# The defect formation energy, outward shift of the neighbours and maximum shift of a host atom of silicon vacancies in crystals that contain carbon

Calculations with SevenNet-l3i5 in SevenNet 0.13.0 yield the defect formation energy, outward shift of the neighbours and maximum shift of a host atom for 10 silicon vacancies in crystals that contain carbon. These values make up the table.

| crystal | crystal structure | defect | defect formation energy (eV) | mean outward shift of neighbours (Å) | max. shift of a host atom (Å) |
|---|---|---|---|---|---|
| Si4Ge3Sn4C5 | Pm | Si vacancy (site 2 of 4), cell of 31 atoms | 0.901 | 0.064 | 2.4 |
| Si4GeC | P3m1 | Si vacancy (next to 1 Ge and 3 Si), cell of 23 atoms | 0.910 | -0.348 | 0.4 |
| Si5Ge3C2 | C2 | Si vacancy (site 2 of 3), cell of 29 atoms | 0.987 | -0.232 | 0.3 |
| Si9C | R3m | Si vacancy (site 3 of 9), cell of 39 atoms | 2.142 | -0.160 | 0.3 |
| TiSiC2 | R3m | Si vacancy (site 2 of 4), cell of 47 atoms | 3.499 | 1.271 | 1.7 |
| Si2C3 | R3m | Si vacancy (site 1 of 4), cell of 39 atoms | 4.623 | 0.035 | 0.1 |
| TaSi4C5 | P3m1 | Si vacancy (site 2 of 4), cell of 39 atoms | 5.802 | 0.208 | 0.2 |
| SiC | R3m | Si vacancy (site 2 of 5), cell of 69 atoms | 6.315 | 0.194 | 0.2 |
| Si5SnC6 | P3m1 | Si vacancy (site 4 of 5), cell of 47 atoms | 6.801 | 0.298 | 0.4 |
| Si4SnC5 | Cm | Si vacancy (site 3 of 4), cell of 29 atoms | 6.857 | 0.231 | 0.3 |

Where the defect formation energy is higher, the outward shift of the neighbours is usually larger too. One exception is the Si vacancy in SiC. Its defect formation energy of 6.315 eV exceeds the 3.499 eV of the Si vacancy in TiSiC2, but its outward shift of the neighbours (0.194 Å) is smaller than that of the Si vacancy in TiSiC2 (1.271 Å). The 3 crystals that contain germanium have a mean outward shift of the neighbours of -0.172 Å. The others average 0.297 Å. Among these crystals, the Si vacancy in TiSiC2 reaches the largest outward shift of the neighbours. The crystal with the smallest outward shift of the neighbours is the Si vacancy in Si4GeC. The defects are neutral. Their energies refer to atoms exchanged with the pure elements.